The table lists 7 crystals of space group R-3m that contain sulfur with their elastic constant C13, Poisson's ratio and transverse speed of sound, calculated with r2SCAN in VASP.

```
crystal  C13 (GPa)  Poisson's ratio  transverse speed of sound (km/s)
Cs4TeS          10           0.3514                               1.1
Cs4SeS          11           0.3332                               1.2
LaTlS2          29           0.2801                               2.0
Pb2SeS          44           0.2642                               2.0
Cd2SeS          53           0.2960                               2.4
Sn2SeS3         21           0.2328                               2.5
MnS             52           0.2612                               3.3
```

Crystals with a higher elastic constant C13 mostly have a higher transverse speed of sound as well. The tendency does not hold for Pb2SeS and Sn2SeS3. Although Pb2SeS has the higher elastic constant C13, 44 GPa compared with 21 GPa, its transverse speed of sound of 2.0 km/s is lower than the 2.5 km/s of Sn2SeS3.

The elastic constant C13 is 53 GPa for Cd2SeS and 52 GPa for MnS, nearly the same. The transverse speed of sound, however, is 2.4 km/s for Cd2SeS and 3.3 km/s for MnS. The elastic constant C13 ranges from 10 GPa for Cs4TeS to 53 GPa for Cd2SeS.